**Calculated distance to the site's neighbours and change in volume per atom of point defects in crystals that contain indium**

The table lists the distance to the site's neighbours and change in volume per atom of 10 point defects in crystals that contain indium, calculated with PBEsol in the unnamed code.

| crystal | crystal structure | defect | mean distance to neighbours (Å) | change in volume (%) |
|---|---|---|---|---|
| Ga5In2P7 | Imm2 | 10% Hg | 2.4892 | 1.3 |
| InSb | zinc blende | 12.5% Gd | 2.9509 | 3.1 |
| InP | wurtzite | Ru-doped, cell of 48 atoms | 2.2599 | -1.3 |
| InCuSe2 | I-42d | 12.5% Sn, +1.5% biaxial strain in the (001) plane | 2.7248 | 0.6 |
| In3AgP2Te2 | P-4m2 | Sb-doped, cell of 32 atoms | 2.8253 | 1.2 |
| InTe | I4/mcm | 25% Se, +1% biaxial strain in the (001) plane | 2.6261 | -1.6 |
| InN | wurtzite | 12.5% Mn | 1.9499 | -3.5 |
| Al2In2BiP3 | Pm | Ge-doped, cell of 32 atoms | 2.5011 | -1.9 |
| Al3In | I4/mmm | Ge-doped, cell of 36 atoms | 2.9010 | -1.2 |
| InAs | rock salt | Te-doped, cell of 32 atoms | 2.9600 | 1.6 |

As a tendency, the distance to the site's neighbours is larger in those crystals whose change in volume per atom is larger. Ga5In2P7 with 10% Hg and Ge-doped Al3In go against this tendency: Ga5In2P7 with 10% Hg has the larger change in volume per atom of the two (1.3 % against -1.2 %), yet its distance to the site's neighbours, 2.4892 Å, is smaller than that of Ge-doped Al3In, 2.9010 Å. With 2.9600 Å, Te-doped InAs has the largest distance to the site's neighbours of all, while the distance to the site's neighbours of InN with 12.5% Mn, 1.9499 Å, is the smallest in the table.